This table covers 8 crystals with the spinel structure. It shows maximum atomic spin moment and band gap on the k-point mesh. These were computed with r2SCAN, using VASP 6.6.1. The crystal structures were relaxed beforehand with PBE+U. Zero stands for any gap under 0.1 eV. Mean atomic mass comes from the formula alone. No calculation is needed.

| crystal | max. spin moment of an atom (μB) | gap on the k-point mesh (eV) | mean atomic mass (u) |
|---|---|---|---|
| Ni2HgO4 | 1.05 | 0.0 | 54.6 |
| Cr2AuO4 | 2.83 | 0.0 | 52.1 |
| MnGa2O4 | 4.48 | 1.6 | 36.9 |
| CdCo2O4 | 0.00 | 1.4 | 42.0 |
| CoNi2O4 | 0.00 | 0.0 | 34.3 |
| MnIn2O4 | 4.52 | 1.0 | 49.8 |
| MnAl2O4 | 4.46 | 3.1 | 24.7 |
| MnTl2O4 | 4.45 | 0.0 | 75.4 |

Consider MnAl2O4 3.1 eV, MnGa2O4 1.6 eV, MnIn2O4 1.0 eV, MnTl2O4 0.0 eV. Here the band gap on the k-point mesh decreases with each step down the group. Sort the crystals by mean atomic mass. The band gap on the k-point mesh then mostly falls along the list. So a higher mean atomic mass tends to go with a smaller band gap on the k-point mesh. MnIn2O4 and CoNi2O4 are one exception. The mean atomic mass of MnIn2O4 is higher (49.8 u against 34.3 u). But its band gap on the k-point mesh is larger (1.0 eV against 0.0 eV). Group the crystals. 4 of them contain manganese, with a mean band gap on the k-point mesh of 1.4 eV. The others give a mean of 0.3 eV.